Calculated elastic constant C12 and mean nearest-neighbour distance for crystals of space group P4mm

The values in the table are computed ones: the elastic constant C12 and mean nearest-neighbour distance of 15 crystals of space group P4mm, from PET-OMat-S runs in UPET 0.3.1.

```
crystal	C12 (GPa)	mean nearest-neighbour distance (Å)
Cr2WMoN2	353.02	2.0467
MnCrInCu	61.61	2.6799
TaFeNiPt	109.22	2.6057
Al7Co2Cu3Ru2	114.91	2.5344
Ti5Co11	129.54	2.4764
Zn2Ni2SbAs	122.98	2.5646
AlRhRuMo	116.04	2.6063
TiTaRhRu	137.21	2.6656
Ti5Al10Rh	75.32	2.7516
Ba2Pd4Ge3P	36.59	2.7565
Fe6Co6NiPt	152.14	2.4508
Mn2Al2GaPb	66.05	2.6136
Ti2Al3AgRu4	102.89	2.6105
TaAlCoCu	120.29	2.5302
MnCr3GaIn	94.21	2.4939
```

If you compare two crystals from the table, the one with the higher elastic constant C12 usually has the smaller mean nearest-neighbour distance. An example that breaks the trend is TiTaRhRu, which has a higher elastic constant C12 than MnCr3GaIn (137.21 GPa and 94.21 GPa) but a mean nearest-neighbour distance that is larger (2.6656 Å and 2.4939 Å). Among these crystals, Cr2WMoN2 has the smallest mean nearest-neighbour distance, 2.0467 Å, while Ba2Pd4Ge3P has the largest mean nearest-neighbour distance, 2.7565 Å.